**Crystals of two elements: longitudinal speed of sound, Poisson's ratio, elastic constant C12 and formation energy**

Here we turn to 14 crystals of two elements, whose longitudinal speed of sound, Poisson's ratio, elastic constant C12 and formation energy were calculated with PET-OMAD-S+D3(BJ). All calculations were made in UPET, and the table below sets out the results.

```
crystal	structure	longitudinal speed of sound (km/s)	Poisson's ratio	C12 (GPa)	formation energy (eV/atom)
InSb	wurtzite	3.35	0.31	32	0.01
LiBr	rock salt	3.96	0.21	15	-1.80
InAs	wurtzite	3.96	0.32	48	-0.12
CdS	wurtzite	4.12	0.39	58	-0.66
CuCl	zinc blende	4.15	0.45	67	-0.38
GaAs	zinc blende	4.69	0.27	53	-0.27
AlSb	zinc blende	4.70	0.27	43	-0.03
InP	wurtzite	4.74	0.31	53	-0.15
InN	wurtzite	5.38	0.34	113	-0.07
BAs	zinc blende	7.34	0.19	85	-0.03
AlP	wurtzite	7.62	0.30	65	-0.51
AlP	zinc blende	7.74	0.29	69	-0.51
SnC7	P-43m	10.13	0.22	191	1.26
AlN	wurtzite	10.44	0.25	139	-1.55
```

The longitudinal speed of sound tends to follow the elastic constant C12. Crystals whose elastic constant C12 is higher mostly show a higher longitudinal speed of sound, though not in every case. The tendency does not hold for CdS and AlSb. Here the crystal with the higher elastic constant C12, CdS (58 GPa against 43 GPa), has the lower longitudinal speed of sound: 4.12 km/s against 4.70 km/s.

The highest elastic constant C12 in the table belongs to SnC7 (191 GPa), the lowest to LiBr (15 GPa). Along the series InN 113 GPa, InP 53 GPa, InAs 48 GPa, InSb 32 GPa, in which a single element moves down its group, the elastic constant C12 goes down with every step.